All values in the table were calculated with SevenNet-l3i5 in SevenNet and give the maximum zone-centre phonon frequency without LO shift, shear modulus and elastic constant C13 of 10 crystals that contain titanium.

```
crystal,structure,"max. phonon at Γ, no LO shift (cm⁻¹)",shear modulus (GPa),C13 (GPa)
HfTi2CN2,P-3m1,524.7,143,139
HfTi2CN2,P3m1,571.8,142,175
Ti2Ta4C3N3,P-62m,717.0,139,143
Ti4VCN4,R3m,605.0,121,209
Hf4TiN5,R-3m,531.6,118,196
Ti2Al5Co2Rh5,P4mm,377.4,51,190
Zr4Ti4Ag3Au,I4mm,220.2,32,97
HfTiNiSi2,I-4m2,492.3,30,96
Ti6GaSn,P-6m2,245.3,20,106
BaTiTe3,P6_3/mmc,194.3,8,27
```

A higher maximum zone-centre phonon frequency without LO shift mostly goes with a higher shear modulus. Compared with HfTi2CN2 (P-3m1), Ti4VCN4 has the higher maximum zone-centre phonon frequency without LO shift (605.0 cm⁻¹ against 524.7 cm⁻¹), yet its shear modulus is lower, at 121 GPa against 143 GPa. Averaged over the 5 crystals that contain nitrogen, the shear modulus is 133 GPa. The remaining crystals average 28 GPa.